Table of density of states near the Fermi level, change in volume per atom, substitution energy and distance to the site's neighbours for point defects in crystals that contain tantalum

For 9 point defects in crystals that contain tantalum, the table gives the density of states near the Fermi level, change in volume per atom, substitution energy and distance to the site's neighbours as calculated with r2SCAN. The calculations were run in VASP.

| crystal | crystal structure | defect | DOS within 0.4 eV of the Fermi level (states/eV per atom) | change in volume (%) | substitution energy (eV) | mean distance to neighbours (Å) |
|---|---|---|---|---|---|---|
| Ta2NbN3 | P-6 | Mo-doped, cell of 36 atoms | 0.179 | -0.276 | 2.44 | 2.17 |
| Ta5NbN6 | Pmm2 | O-doped, cell of 24 atoms | 0.128 | 0.172 | -0.55 | 2.25 |
| TaMoN | P4/nmm | O-doped, cell of 24 atoms | 0.276 | 0.301 | -0.85 | 2.27 |
| TiTaWN3 | P3m1 | O-doped, cell of 24 atoms | 0.235 | 0.367 | -0.06 | 2.24 |
| TaCo6W | P4/mmm | Nb-doped, cell of 32 atoms | 0.776 | 0.410 | -0.61 | 2.54 |
| TaVC | P-3m1 | Mo-doped, cell of 24 atoms | 0.398 | 0.790 | 0.35 | 2.11 |
| TaNbC2 | R-3m | Zr-doped, cell of 32 atoms | 0.326 | 0.873 | -0.85 | 2.29 |
| TaNbN | P31m | B-doped, cell of 27 atoms | 0.339 | 1.142 | 2.03 | 2.20 |
| HfTaNb4N6 | Amm2 | P-doped, cell of 24 atoms | 0.289 | 4.312 | 3.67 | 2.37 |

At 4.312 %, the change in volume per atom of P-doped HfTaNb4N6 is the largest in this set, while Mo-doped Ta2NbN3 has the smallest change in volume per atom, -0.276 %. The change in volume per atom mostly follows the density of states near the Fermi level, so that a higher density of states near the Fermi level tends to come with a larger change in volume per atom. One exception is Nb-doped TaCo6W compared with P-doped HfTaNb4N6: its density of states near the Fermi level is higher, 0.776 states/eV per atom against 0.289 states/eV per atom, but its change in volume per atom of 0.410 % is smaller than the 4.312 % of P-doped HfTaNb4N6. The energies listed are those of neutral defects, with atoms added or removed by exchange with the pure elements.